### Formation energies across crystals that contain cobalt

What follows is a table of 12 crystals that contain cobalt. The formation energies in it were calculated at the PBE level with VASP 6.6.1. Only the mean atomic mass is not a result of the calculations, since it is just the formula weight divided by the number of atoms.

```
crystal       structure  formation energy (eV/atom)  mean atomic mass (u)
Sm2CoSn3         P6/mmm                       -0.43                119.30
Pr7Ga3Co2            Cm                       -0.26                109.45
La3Ga2Co2          Pbcm                       -0.40                 96.29
Fe2CoPt            Amm2                       -0.09                 91.43
ZnCo4Rh11          P2/m                        0.40                 89.57
DyGa2Fe2Co       P6/mmm                       -0.27                 78.76
Co3NiSb2As6        P2/m                       -0.22                 77.38
V4Co4SiSn3        P-43m                       -0.22                 68.64
Ca2Nb3Co8Ni6       R-3m                        0.03                 62.24
ZrVCo6         P6_3/mmc                       -0.13                 61.97
ErFe6Co6B6         R-3m                       -0.29                 48.46
Co4RuSi10        I4/mmm                       -0.43                 41.18
```

Sorting by mean atomic mass doesn't put the formation energy values in any recognisable order for this table.